### Calculated change in volume per atom, maximum atomic spin moment and distance to the site's neighbours of point defects in crystals that contain sulfur

Here we collect 10 point defects in crystals that contain sulfur and their change in volume per atom, maximum atomic spin moment and distance to the site's neighbours. Every value was calculated with PBEsol, using VASP 6.6.1.

\begin{tabular}{lrrrrr}
\hline
crystal & crystal structure & defect & change in volume (\%) & max. spin moment of an atom (μB) & mean distance to neighbours (Å) \\
\hline
TaCu3S4 & P-43m & 6.25\% Cl & 0.47 & 0.4 & 2.648 \\
MnGa2S4 & I-4 & Sn-doped, cell of 35 atoms & 1.84 & 4.2 & 2.532 \\
SnS2 & I-42d & Sb-doped, cell of 30 atoms & 0.92 & 0.1 & 2.508 \\
CrCuS2 & R3m & Al-doped, cell of 28 atoms & 0.42 & 2.8 & 2.467 \\
Zn4SeS3 & P-43m & Ga-doped, cell of 32 atoms & 1.31 & 0.2 & 2.467 \\
MgCr2S4 & spinel & 12.5\% Pd & 0.26 & 2.9 & 2.432 \\
Cr2CdS4 & spinel & 6.25\% P & -0.22 & 2.9 & 2.384 \\
Mg3Zn3Se4S2 & P-4m2 & 16.7\% Fe & -0.30 & 3.2 & 2.366 \\
Y4MgZnS8 & F-43m & 6.25\% P & 0.37 & 0.3 & 2.338 \\
CsCSN & Pnma & 12.5\% B & -0.07 & 0.4 & 1.316 \\
\hline
\end{tabular}

- Of all crystals in the table, TaCu3S4 with 6.25% Cl has the largest distance to the site's neighbours (2.648 Å) and CsCSN with 12.5% B the smallest distance to the site's neighbours (1.316 Å).
- On the whole, the distance to the site's neighbours and the change in volume per atom go up together: a larger distance to the site's neighbours tends to come with a larger change in volume per atom.
- TaCu3S4 with 6.25% Cl and Ga-doped Zn4SeS3 do not follow this. The distance to the site's neighbours of TaCu3S4 with 6.25% Cl is larger (2.648 Å versus 2.467 Å), but its change in volume per atom of 0.47 % is smaller than the 1.31 % of Ga-doped Zn4SeS3.
- Likewise, Cr2CdS4 with 6.25% P has the larger distance to the site's neighbours when set against Y4MgZnS8 with 6.25% P (2.384 Å and 2.338 Å), yet its change in volume per atom is smaller, with −0.22 % for Cr2CdS4 with 6.25% P and 0.37 % for Y4MgZnS8 with 6.25% P.